Point defects in crystals that contain selenium compared by density of states near the Fermi level and defect formation energy

Using PBE+D3(BJ) in VASP, we obtained the density of states near the Fermi level and defect formation energy of 10 point defects in crystals that contain selenium. The table shows them.

| crystal | crystal structure | defect | DOS within 0.4 eV of the Fermi level (states/eV per atom) | defect formation energy (eV) |
|---|---|---|---|---|
| TaWSe2S2 | P-6m2 | S-on-Se antisite, cell of 24 atoms | 0.354 | -0.7 |
| VMoSe2S2 | P3m1 | S-on-Se antisite (next to 3 Mo), cell of 24 atoms | 0.280 | -0.5 |
| Pt3Se4S2 | P-3m1 | S-on-Se antisite (site 2 of 2), cell of 36 atoms | 0.216 | -0.1 |
| Pt2TeSe2S | P3m1 | S-on-Se antisite (site 2 of 2), cell of 24 atoms | 0.288 | 0.0 |
| TaWMo2Se8 | P-6m2 | W-on-Mo antisite, cell of 36 atoms | 0.204 | 0.4 |
| TiPt3Se7S | Pm | Ti-on-Se antisite (site 7 of 7), cell of 24 atoms | 0.304 | 0.9 |
| TaPtSe2S2 | P-3m1 | S vacancy, cell of 23 atoms | 0.405 | 2.0 |
| PtSe2 | CdI2 type | Pt interstitial, −2% biaxial strain in the (0001) plane, cell of 28 atoms | 0.358 | 2.3 |
| Ta2W2Te3Se5 | P3m1 | Te-on-W antisite (next to 6 Se), cell of 36 atoms | 0.429 | 3.4 |
| NbWSe2S2 | P3m1 | Se-on-W antisite, cell of 24 atoms | 0.510 | 4.8 |

The density of states near the Fermi level largely follows the defect formation energy. Crystals with a higher defect formation energy mostly show a higher density of states near the Fermi level. Compare the W-on-Mo antisite in TaWMo2Se8 with the S-on-Se antisite in TaWSe2S2. The defect formation energy of the W-on-Mo antisite in TaWMo2Se8 is higher, at 0.4 eV against -0.7 eV. But its density of states near the Fermi level is lower, at 0.204 states/eV per atom against 0.354 states/eV per atom. The Se-on-W antisite in NbWSe2S2 has the highest defect formation energy, 4.8 eV. The S-on-Se antisite in TaWSe2S2 has the lowest defect formation energy, -0.7 eV.

All defects are neutral. Their energies refer to atoms exchanged with the pure elements.